Results for crystals that contain boron: density, volume per atom and formation energy

For 16 crystals that contain boron, the density, volume per atom and formation energy were calculated with r2SCAN in GPAW 26.7.0 and are given below.

| crystal | density (g/cm³) | volume per atom (Å³) | formation energy (eV/atom) |
|---|---|---|---|
| Re3B (Cmcm) | 19.29 | 12.255 | -0.226 |
| MgSi2B2 (Pnnm) | 2.45 | 13.812 | 0.145 |
| B2PN (R3m) | 3.14 | 8.808 | -0.301 |
| ScAl2B5N8 (Cm) | 3.48 | 7.893 | -0.973 |
| InBSb2 (R3m) | 5.89 | 26.016 | 0.348 |
| GaBSbAs (R3m) | 5.62 | 20.478 | -0.025 |
| VB2 (P6/mmm) | 5.14 | 7.810 | -0.751 |
| AlBPN (P3m1) | 2.99 | 11.497 | -0.580 |
| BSb (zinc blende) | 6.14 | 17.939 | 0.292 |
| Al2B3As5 (C2) | 4.48 | 17.075 | -0.161 |
| NaBF4 (Cmcm) | 2.59 | 11.636 | -3.163 |
| NbMoB4 (P6/mmm) | 7.16 | 8.965 | -0.511 |
| TaNb3B4 (Pm-3m) | 8.58 | 12.173 | -0.691 |
| LaLuB4C4 (P4/m) | 6.27 | 10.722 | -0.509 |
| YNi2B2C (I4/mmm) | 6.18 | 10.743 | -0.586 |
| AlMoB (Cmcm) | 6.40 | 11.575 | -0.483 |

InBSb2 has the largest volume per atom in the table (26.016 Å³), and VB2 has the smallest volume per atom (7.810 Å³). A larger volume per atom mostly goes with a higher formation energy.

The trend does not hold for NaBF4 compared with B2PN. With a volume per atom of 11.636 Å³ against 8.808 Å³, NaBF4 still has the lower formation energy, -3.163 eV/atom against -0.301 eV/atom. Averaged over the 3 crystals that contain antimony, the volume per atom is 21.478 Å³, against 11.151 Å³ for the rest. NaBF4 and AlMoB have nearly the same volume per atom (11.636 Å³ and 11.575 Å³) but clearly different formation energies (-3.163 eV/atom and -0.483 eV/atom).